Using CP2K with optB88-vdW, the minimum direct gaps were calculated for 8 crystals that contain selenium, and the results are gathered in the table. We used crystal structures relaxed earlier with rVV10. The mean atomic mass is included for reference. It follows from the formula and is not an outcome of the calculations.

```
crystal      structure  minimum direct gap (eV)  mean atomic mass (u)
H4SeCN2       P2_12_12                    2.971                 15.38
WMo3Se8          P-6m2                    1.173                 91.95
WMoSe4            Pmma                    1.148                 99.28
Ge7SnSe7S           Pm                    0.851                 75.75
Mo4Te7Se            Pm                    0.777                113.00
W4Te7Se             Pm                    0.760                142.29
ScGeSnSbSe5       P3m1                    0.743                 83.66
ZnSiSe3             Cm                    0.392                 66.08
```

The minimum direct gap does not follow the mean atomic mass in any clear way across this set. At one end of the range sits H4SeCN2, with a minimum direct gap of 2.971 eV. At the other end is ZnSiSe3, with 0.392 eV. As with any such study, the calculations do not show which of these crystals can be made, and some of them have only ever existed on paper.